### Table of computed Poisson's ratio, shear modulus, mean nearest-neighbour distance and maximum zone-centre phonon frequency without LO shift for crystals of space group Amm2

We report the Poisson's ratio, shear modulus, mean nearest-neighbour distance and maximum zone-centre phonon frequency without LO shift of 10 crystals of space group Amm2. Every value results from a calculation with PET-OMAD-S in UPET 0.3.1.

| crystal | Poisson's ratio | shear modulus (GPa) | mean nearest-neighbour distance (Å) | max. phonon at Γ, no LO shift (cm⁻¹) |
|---|---|---|---|---|
| Y2GaSn2Bi | 0.36 | 19.49 | 3.01 | 182 |
| Ca2GaSb | 0.26 | 23.21 | 2.96 | 189 |
| InAuSn | 0.44 | 7.77 | 2.84 | 143 |
| Cu3AgPt2 | 0.36 | 52.77 | 2.61 | 213 |
| VWSi3Ge | 0.19 | 145.71 | 2.57 | 407 |
| Ti3W3Si4 | 0.26 | 114.29 | 2.46 | 487 |
| Al4AsP3 | 0.28 | 40.35 | 2.38 | 423 |
| VW2CN2 | 0.27 | 190.44 | 2.13 | 692 |
| HfSi3C4 | 0.29 | 89.92 | 1.92 | 842 |
| MoPN3 | 0.36 | 62.47 | 1.71 | 1035 |

A higher maximum zone-centre phonon frequency without LO shift mostly goes with a smaller mean nearest-neighbour distance in this set. Y2GaSn2Bi and InAuSn illustrate a departure: the maximum zone-centre phonon frequency without LO shift is 182 cm⁻¹ for Y2GaSn2Bi and 143 cm⁻¹ for InAuSn, but the mean nearest-neighbour distance of Y2GaSn2Bi (3.01 Å) is larger than that of InAuSn (2.84 Å). With 3.01 Å, Y2GaSn2Bi reaches the largest mean nearest-neighbour distance of the set. MoPN3 marks the other end with 1.71 Å.